### The lattice parameters a of crystals of space group P3m1

We computed the lattice parameters a of 15 crystals of space group P3m1 at the rev-vdW-DF2 level in VASP, and the table gathers the values. The mean atomic mass is not produced by the calculations but is fixed by the formula.

| crystal | a (Å) | mean atomic mass (u) |
|---|---|---|
| Nb4TeSe4S3 | 3.425 | 75.9 |
| TiGe2SbTe5 | 4.150 | 105.9 |
| VSnSe2S2 | 3.577 | 65.3 |
| Mo5Te4Se6 | 3.377 | 97.6 |
| Ti4Te6SeS | 3.656 | 89.0 |
| MoTeS | 3.349 | 85.2 |
| GeBiSb3Te7 | 4.325 | 128.3 |
| TiMo3Te5Se3 | 3.488 | 100.9 |
| WSn3Te5Se3 | 3.759 | 117.9 |
| Ti4SeS7 | 3.400 | 41.2 |
| Pt4Te5SeS2 | 3.746 | 130.1 |
| Pt3Se5S | 3.755 | 112.5 |
| MnIn2GeTe5 | 4.192 | 110.6 |
| HfWSe3S | 3.442 | 105.2 |
| GaInN2 | 3.376 | 53.1 |

The mean atomic mass and the lattice parameter a largely go together in this set: a higher mean atomic mass usually comes with a larger lattice parameter a. One departure concerns Mo5Te4Se6 and VSnSe2S2. With 97.6 u, Mo5Te4Se6 has a higher mean atomic mass than VSnSe2S2 with 65.3 u, but its lattice parameter a is smaller: 3.377 Å compared with 3.577 Å. A second exception is Pt4Te5SeS2, which has a higher mean atomic mass than MnIn2GeTe5 (130.1 u against 110.6 u), yet its lattice parameter a is smaller than that of MnIn2GeTe5 (3.746 Å against 4.192 Å). The lattice parameter a is largest for GeBiSb3Te7 (4.325 Å) and smallest for MoTeS (3.349 Å).